The following table contains the calculated mean nearest-neighbour distance and minimum direct gap for 6 crystals of space group P6_3/mmc. All values were obtained with BEEF-vdW in VASP.

```
crystal  mean nearest-neighbour distance (Å)  minimum direct gap (eV)
NaBeBi                                  2.81                     0.70
WTe2                                    2.75                     0.97
NaBeAs                                  2.53                     1.49
NaBeSb                                  2.73                     1.63
NaBeP                                   2.44                     1.89
LiO                                     1.81                     2.14
```

Crystals with a larger mean nearest-neighbour distance generally had a smaller minimum direct gap, although the trend was not strict. An exception was NaBeSb, whose mean nearest-neighbour distance of 2.73 Å exceeded the 2.53 Å of NaBeAs, while its minimum direct gap of 1.63 eV was larger than the 1.49 eV of NaBeAs.